Computed mean nearest-neighbour distance, density and electronic permittivity for crystals that contain beryllium

I computed the mean nearest-neighbour distance, density and electronic permittivity for 8 crystals that contain beryllium with r2SCAN, using the unnamed plane-wave code, and collect the results in the following table. I did not calculate the mean atomic mass. It is fixed by the chemical formula alone.

<table>
<tr><th>crystal</th><th>mean atomic mass (u)</th><th>mean nearest-neighbour distance (Å)</th><th>density (g/cm³)</th><th>electronic relative permittivity</th></tr>
<tr><td>ZnBeTeSe (P1)</td><td>70.24</td><td>2.3715</td><td>5.133</td><td>6.74</td></tr>
<tr><td>BeCd3S4 (I-42m)</td><td>59.31</td><td>2.2876</td><td>4.467</td><td>5.43</td></tr>
<tr><td>BeCu2SiSeS3 (Cm)</td><td>42.42</td><td>2.1939</td><td>4.068</td><td>6.88</td></tr>
<tr><td>Zn3Be2SeS4 (R3m)</td><td>42.14</td><td>2.2103</td><td>3.865</td><td>5.42</td></tr>
<tr><td>MgBe2As2 (P-3m1)</td><td>38.43</td><td>2.3889</td><td>4.021</td><td>9.39</td></tr>
<tr><td>Be4Se3S (P-43m)</td><td>38.13</td><td>2.1738</td><td>3.844</td><td>5.42</td></tr>
<tr><td>Be4SeS3 (P-43m)</td><td>26.40</td><td>2.1312</td><td>2.905</td><td>5.11</td></tr>
<tr><td>MgBe2P2 (P-3m1)</td><td>20.86</td><td>2.3002</td><td>2.427</td><td>8.63</td></tr>
</table>

The electronic permittivity ranges from 5.11 for Be4SeS3 up to 9.39 for MgBe2As2. Crystals with a larger mean nearest-neighbour distance mostly have a higher electronic permittivity as well. Not every pair follows this. For BeCd3S4 the mean nearest-neighbour distance is 2.2876 Å and for BeCu2SiSeS3 it is 2.1939 Å, so BeCd3S4 has the larger mean nearest-neighbour distance, yet the electronic permittivity of BeCd3S4, 5.43, is lower than that of BeCu2SiSeS3, 6.88. The 5 crystals that contain sulfur have a mean electronic permittivity of 5.65. For the others the mean is 8.25.